Below are 12 crystals that contain gallium. For each one, the table gives density, maximum zone-centre phonon frequency without LO shift and mean nearest-neighbour distance. The values come from SevenNet-l3i5 calculations in SevenNet.

| crystal | structure | density (g/cm³) | max. phonon at Γ, no LO shift (cm⁻¹) | mean nearest-neighbour distance (Å) |
|---|---|---|---|---|
| La2ScGaO6 | P4/mmm | 6.4 | 719.1 | 2.13 |
| LaScGa2O6 | I-42m | 6.2 | 717.4 | 2.04 |
| YSc6GaN8 | Pm | 4.8 | 665.0 | 2.21 |
| Sc6GaN7 | Immm | 4.6 | 632.0 | 2.22 |
| Sc3GaN4 | P-43m | 3.9 | 599.7 | 2.06 |
| YGaN2 | P-4m2 | 5.2 | 573.6 | 2.09 |
| Ti6GaAs | P-6m2 | 5.6 | 270.2 | 2.81 |
| GaCuSe2 | I-42d | 5.4 | 231.8 | 2.44 |
| Ga2PtRh | P4/mmm | 12.2 | 200.3 | 2.68 |
| GaNiCuAg | F-43m | 9.1 | 180.7 | 2.61 |
| Ga3Te2S | P-3m1 | 5.8 | 138.0 | 2.78 |
| Sr3Ga | Fm-3m | 3.7 | 102.3 | 3.65 |

Maximum zone-centre phonon frequency without LO shift and mean nearest-neighbour distance tend to move in opposite directions. Where the maximum zone-centre phonon frequency without LO shift is higher, the mean nearest-neighbour distance is usually smaller. Ti6GaAs and GaNiCuAg are one exception. The maximum zone-centre phonon frequency without LO shift of Ti6GaAs is higher (270.2 cm⁻¹ against 180.7 cm⁻¹). But its mean nearest-neighbour distance is larger (2.81 Å against 2.61 Å).